**Point defects in crystals that contain selenium: maximum shift of a host atom, outward shift of the neighbours and gap between filled and empty levels**

Below are calculated values of maximum shift of a host atom, outward shift of the neighbours and gap between filled and empty levels for 7 point defects in crystals that contain selenium. The calculations used r2SCAN in VASP 6.6.1.

```
crystal  crystal structure                                               defect  max. shift of a host atom (Å)  mean outward shift of neighbours (Å)  gap between filled and empty levels (eV)
NaCuSe              P4/nmm                         Se vacancy, cell of 23 atoms                           1.17                                  -0.4                                     1.091
Cd4Se3S               P3m1                          S vacancy, cell of 31 atoms                           0.78                                  -0.2                                     1.485
Mg2SeS                 R3m            S vacancy (site 1 of 2), cell of 31 atoms                           0.31                                  -0.1                                     1.808
Cd2SeS                P3m1  Cd vacancy (next to 3 S and 1 Se), cell of 35 atoms                           0.23                                  -0.1                                     0.000
Zn2TeSe                R3m                         Se vacancy, cell of 27 atoms                           0.85                                   0.0                                     1.530
CaSeO4              I4_1/a                         Ca vacancy, cell of 23 atoms                           0.22                                   0.0                                     0.040
GaSe                     –           Ga-on-Se antisite, sheet, cell of 36 atoms                           0.18                                   0.2                                     0.000
```

Where the outward shift of the neighbours is larger, the maximum shift of a host atom is mostly smaller. The Se vacancy in Zn2TeSe and the S vacancy in Mg2SeS do not fit the tendency. The outward shift of the neighbours is 0.0 Å for the Se vacancy in Zn2TeSe and -0.1 Å for the S vacancy in Mg2SeS. The maximum shift of a host atom is 0.85 Å for the Se vacancy in Zn2TeSe and 0.31 Å for the S vacancy in Mg2SeS, so the maximum shift of a host atom of the Se vacancy in Zn2TeSe is larger. The Ga-on-Se antisite in GaSe has the largest outward shift of the neighbours in the table, at 0.2 Å. The Se vacancy in NaCuSe has the smallest, at -0.4 Å.